**Crystals with the wurtzite structure: minimum optical phonon frequency and lattice parameter c**

For this report, the minimum optical phonon frequency and lattice parameter c of 10 crystals with the wurtzite structure were calculated with PET-OMat-S using UPET, and the results are collected in the following table.

| crystal | min. optical phonon at Γ (cm⁻¹) | c (Å) |
|---|---|---|
| GaAs | 52.38 | 6.68 |
| InN | 87.54 | 5.79 |
| AcN | 61.05 | 6.42 |
| InP | 52.97 | 6.90 |
| ZnTe | 37.84 | 7.17 |
| AlN | 232.66 | 5.01 |
| BAs | 129.38 | 5.61 |
| GaN | 146.21 | 5.24 |
| LiCl | 75.45 | 6.29 |
| AlP | 102.92 | 6.37 |

- In most cases, the crystals with a higher minimum optical phonon frequency are the ones whose lattice parameter c is smaller, so the two properties tend to change in opposite directions.
- InP does not follow this trend, however: its minimum optical phonon frequency is higher than that of GaAs (52.97 cm⁻¹ against 52.38 cm⁻¹), yet its lattice parameter c, 6.90 Å, is larger than the 6.68 Å of GaAs.
- When only one element is changed down a group, as in AlN 5.01 Å, GaN 5.24 Å, InN 5.79 Å, the lattice parameter c goes up at every step.
- At 7.17 Å, the lattice parameter c of ZnTe is the largest in the table, whereas AlN has the smallest lattice parameter c, with 5.01 Å.
- Taking only the 4 crystals that contain nitrogen, the mean lattice parameter c is 5.62 Å, while for the remaining crystals it is 6.50 Å.